Surface energy, minimum direct gap and electron affinity of films with (100) faces that contain chlorine

Listed below are 10 films with (100) faces that contain chlorine together with their surface energy, minimum direct gap and electron affinity, each obtained from a PBE calculation in GPAW 26.7.0.

\begin{tabular}{lrrrrr}
\hline
crystal & crystal structure & film & surface energy (J/m²) & minimum direct gap (eV) & electron affinity (eV) \\
\hline
InAuAsCl(100) & Pmn2\_1 & 8.1 Å & -0.014 & 0.80 & 4.9 \\
Cs2SnCl6(100) & Fm-3m & 11.4 Å & 0.082 & 2.66 & 4.5 \\
LiAg3Cl4(100) & C2/m & 12.8 Å & 0.209 & 1.75 & 4.3 \\
Na3Ag2Cl5(100) & C2/m & 17.2 Å & 0.373 & 2.36 & 4.3 \\
Cs2CdCl4(100) & I4/mmm & 13.4 Å & 0.145 & 3.25 & 3.1 \\
BaBrCl(100) & P4/nmm & 4.9 Å & 0.086 & 5.29 & 2.2 \\
SrClF(100) & P4/nmm & 6.2 Å & 0.462 & 5.19 & 1.8 \\
YClO(100) & P4/nmm & 7.8 Å & 0.634 & 4.73 & 1.8 \\
BaHCl(100) & P4/nmm & 11.1 Å & 0.414 & 3.51 & 1.3 \\
BaClF(100) & P4/nmm & 11.1 Å & 0.397 & 4.90 & 1.2 \\
\hline
\end{tabular}

- In terms of electron affinity, InAuAsCl(100) (4.9 eV) and BaClF(100) (1.2 eV) mark the two ends of the range.
- Crystals with a higher surface energy tend, on the whole, to have a smaller electron affinity.
- One departure from the trend involves Na3Ag2Cl5(100) and BaBrCl(100). The surface energy is 0.373 J/m² for Na3Ag2Cl5(100) and 0.086 J/m² for BaBrCl(100), whereas the electron affinity is 4.3 eV and 2.2 eV respectively, so the electron affinity of Na3Ag2Cl5(100) is larger despite its higher surface energy.
- The comparison of YClO(100) with BaClF(100) gives a further counter-example. The surface energy of YClO(100) is higher (0.634 J/m² versus 0.397 J/m²), yet its electron affinity is larger, at 1.8 eV as opposed to 1.2 eV.